## Computed volume per atom and formation energy of crystals that contain tungsten

This table covers 16 crystals that contain tungsten. Their volume per atom and formation energy were obtained from calculations with PBE+U in VASP.

```
crystal     structure  volume per atom (Å³)  formation energy (eV/atom)
Ni4W3MoO16         C2                 11.15                      -1.894
LiCrW2O8         C2/c                 11.26                      -2.290
Li2V3WO8         C2/c                 11.34                      -2.427
ScMnWO6          C2/c                 11.76                      -2.617
Gd3WB7           Cmcm                 12.30                      -0.496
LiVW2O9         P-3m1                 12.89                      -2.189
NiWO3F2          Cmcm                 13.15                      -2.199
MnTlW2O8         P2/c                 13.47                      -1.981
GdWBC            Pnma                 14.51                      -0.179
Sr4CoWO8         Cmmm                 14.57                      -2.739
Sr5Fe2WO10     I4/mmm                 14.72                      -2.448
Eu3WC7           Cmcm                 15.42                       0.378
Sr4Ni6WO16       Fmm2                 17.49                      -1.766
Sr4V6WO16       I-43m                 19.56                      -2.628
Ba4Fe6WO16         C2                 19.58                      -2.291
Gd9W4Sb      P6_3/mmc                 27.30                       0.091
```

Knowing the formation energy of one of these crystals gives little indication of its volume per atom.